Results for crystals that contain selenium, mean nearest-neighbour distance and density

I calculated the mean nearest-neighbour distance and density of 14 crystals that contain selenium with LDA in CP2K. The results are in the table. The mean atomic masses are taken from the formulas and were not calculated.

| crystal | structure | mean nearest-neighbour distance (Å) | mean atomic mass (u) | density (g/cm³) |
|---|---|---|---|---|
| MgZnSeS | Cc | 2.3731 | 50.18 | 3.8 |
| MgCu2SiSe4 | I-42m | 2.3513 | 61.92 | 4.8 |
| AlAgSe2 | I-42d | 2.4356 | 73.20 | 5.2 |
| ZnGa2Se4 | I-4 | 2.4122 | 74.39 | 5.4 |
| Cd3SeS2 | P2/m | 2.7042 | 80.05 | 6.5 |
| Ge4Sn2TeSe5 | P1 | 2.6803 | 87.53 | 6.1 |
| Cd3Se2S | P3m1 | 2.5621 | 87.87 | 5.5 |
| GeSn3Se8 | P2/m | 2.6415 | 88.38 | 6.1 |
| Zn2CdHgSe3S | Pm | 2.4364 | 89.09 | 6.2 |
| GaInTeSe2 | P3m1 | 2.6980 | 94.02 | 6.5 |
| MoTeSe | C2/m | 2.5738 | 100.84 | 7.5 |
| Cd3Te2Se | C2/m | 2.8666 | 111.90 | 7.4 |
| Cd3HgTe2Se2 | P3m1 | 2.6678 | 118.87 | 6.4 |
| Pb4Te3Se | Pm-3m | 3.1360 | 161.32 | 8.7 |

Pb4Te3Se has the highest density in the table (8.7 g/cm³). The lowest density belongs to MgZnSeS (3.8 g/cm³). There is a tendency for the mean atomic mass to be higher in crystals whose density is higher. Cd3SeS2 and GeSn3Se8 go against this. The density of Cd3SeS2 is higher (6.5 g/cm³ against 6.1 g/cm³), but its mean atomic mass is lower (80.05 u against 88.38 u). The volume per atom is 23.9 Å³ for GeSn3Se8 and 20.3 Å³ for Cd3SeS2. That difference explains why GeSn3Se8 is the less dense crystal despite its heavier atoms, since density is mean atomic mass divided by volume per atom. Likewise, the density of MoTeSe is higher than that of Cd3HgTe2Se2 (7.5 g/cm³ and 6.4 g/cm³), yet its mean atomic mass is lower, with 100.84 u for MoTeSe and 118.87 u for Cd3HgTe2Se2. Although its atoms are heavier, Cd3HgTe2Se2 is less dense than MoTeSe, because its volume per atom is larger: 30.6 Å³ against 22.4 Å³. Density is mean atomic mass over volume per atom, so the extra room outweighs the extra mass. The mean density is 7.1 g/cm³ for the 6 crystals that contain tellurium and 5.4 g/cm³ for the remainder.

Densities from LDA are usually slightly too high, because its volumes are usually slightly smaller than measured.